## Poisson's ratio, elastic constant C13, c-axis product of resistivity and mean free path and Debye temperature, computed for crystals of space group P4/nmm that contain copper

Listed here are 6 crystals of space group P4/nmm that contain copper with their Poisson's ratio, elastic constant C13, c-axis product of resistivity and mean free path and Debye temperature. The values come from calculations with PBEsol, run in VASP.

```
crystal  Poisson's ratio  C13 (GPa)  c-axis product of resistivity and mean free path (×10⁻¹⁶ Ω m²)  elastic Debye temperature (K)
CoCu                0.32      168.0                                                             8.3                         432.62
TiCu                0.30      118.0                                                            13.7                         442.57
TiCuMo              0.30      118.7                                                            15.0                         446.14
TiCuW               0.30      130.1                                                            16.6                         388.10
CuW                 0.36      152.1                                                            16.7                         303.22
TiTaCu              0.32      127.2                                                            18.3                         334.62
```

A higher Debye temperature goes, on the whole, with a smaller c-axis product of resistivity and mean free path. Compared with CoCu, TiCuMo has a higher Debye temperature, 446.14 K against 432.62 K. Even so, its c-axis product of resistivity and mean free path of 15.0 ×10⁻¹⁶ Ω m² is larger than that of CoCu, 8.3 ×10⁻¹⁶ Ω m². TiTaCu shows the largest c-axis product of resistivity and mean free path in the table (18.3 ×10⁻¹⁶ Ω m²), while CoCu shows the smallest (8.3 ×10⁻¹⁶ Ω m²).